All values in the table were calculated with rev-vdW-DF2 in VASP 6.6.1 and give the maximum shift of a host atom, density of states near the Fermi level and outward shift of the neighbours of 11 tungsten vacancies.

| crystal | crystal structure | defect | max. shift of a host atom (Å) | DOS within 0.4 eV of the Fermi level (states/eV per atom) | mean outward shift of neighbours (Å) |
|---|---|---|---|---|---|
| NbW2SnS8 | P-6m2 | W vacancy, cell of 35 atoms | 0.3 | 0.299 | 0.069 |
| WC | R3m | W vacancy (site 1 of 2), cell of 27 atoms | 0.2 | 0.450 | 0.055 |
| NbW3Se8 | Pmm2 | W vacancy (site 3 of 3), cell of 23 atoms | 0.1 | 0.295 | 0.038 |
| NbWTeSe3 | P3m1 | W vacancy, cell of 23 atoms | 0.3 | 0.627 | 0.011 |
| NbWTe3S | P3m1 | W vacancy, cell of 23 atoms | 0.2 | 0.819 | 0.008 |
| NbWTeS3 | P3m1 | W vacancy, +0.8% biaxial strain in the (0001) plane, cell of 23 atoms | 0.3 | 0.587 | -0.011 |
| NbW2MoSe8 | Pmm2 | W vacancy (site 2 of 2), cell of 23 atoms | 0.0 | 0.634 | -0.024 |
| NbW3Se6S2 | P3m1 | W vacancy (site 1 of 3), cell of 35 atoms | 0.1 | 0.452 | -0.025 |
| ZrWTe3Se | P3m1 | W vacancy, cell of 23 atoms | 0.1 | 0.673 | -0.027 |
| TaWTe4 | P-6m2 | W vacancy, cell of 23 atoms | 0.2 | 0.692 | -0.064 |
| NbWTe4 | P-6m2 | W vacancy, cell of 23 atoms | 0.2 | 0.730 | -0.071 |

In the table, the highest density of states near the Fermi level belongs to the W vacancy in NbWTe3S (0.819 states/eV per atom) and the lowest density of states near the Fermi level to the W vacancy in NbW3Se8 (0.295 states/eV per atom). As a tendency, a lower density of states near the Fermi level is found together with a larger outward shift of the neighbours. One exception is the W vacancy in NbWTe3S, whose outward shift of the neighbours (0.008 Å) is larger than that of the W vacancy in NbW3Se6S2 (-0.025 Å) while its density of states near the Fermi level (0.819 states/eV per atom) is higher than that of the W vacancy in NbW3Se6S2 (0.452 states/eV per atom). Crystals that contain tellurium (6 in the table) average 0.688 states/eV per atom in density of states near the Fermi level, the others 0.426 states/eV per atom.